Values of work function and density of states near the Fermi level for a set of films with (001) faces

Here we have 12 films with (001) faces. For each one the table gives the work function and density of states near the Fermi level. These are calculated values, from PBE runs in PySCF. All structures had already been relaxed with PBEsol. The calculations here used those structures.

```
crystal       crystal structure                    film  work function (eV)  DOS within 0.2 eV of the Fermi level (states/eV per atom)
Pb(001)                       –  7 Å, Pb at the surface               3.707                                                        0.8
PbBi2(001)                    –  7 Å, Bi at the surface               4.499                                                        0.6
Ta(001)                     bcc                  11.5 Å               3.828                                                        1.1
NbPSe(001)                 Immm                  12.4 Å               5.040                                                        0.4
Ti(001)                     fcc                  18.3 Å               3.783                                                        1.8
LaTe(001)             rock salt                  12.8 Å               2.998                                                        0.7
WSi2(001)                I4/mmm                  11.7 Å               4.536                                                        0.5
WMo2Si6(001)               Immm                   9.6 Å               4.895                                                        0.5
Al(001)                     fcc                   4.0 Å               4.726                                                        0.5
HfSi2(001)                 Cmcm                   5.5 Å               4.445                                                        0.4
In2Cd(001)                 C2/m                  22.8 Å               3.944                                                        0.4
Ti2N(001)              I4_1/amd                   6.6 Å               3.434                                                        0.7
```

Now compare density of states near the Fermi level and work function. Crystals with a higher density of states near the Fermi level mostly have a smaller work function. This is a tendency, not a strict rule. Not every pair follows the trend. For Ti(001) the density of states near the Fermi level is 1.8 states/eV per atom and the work function is 3.783 eV. For LaTe(001) they are 0.7 states/eV per atom and 2.998 eV. So Ti(001) has the higher density of states near the Fermi level, but its work function is larger. The mean work function is 4.625 eV for the 3 crystals that contain silicon. It is 3.995 eV for the others in the table. Which crystal has the largest work function? It is NbPSe(001), at 5.040 eV. The smallest belongs to LaTe(001), at 2.998 eV.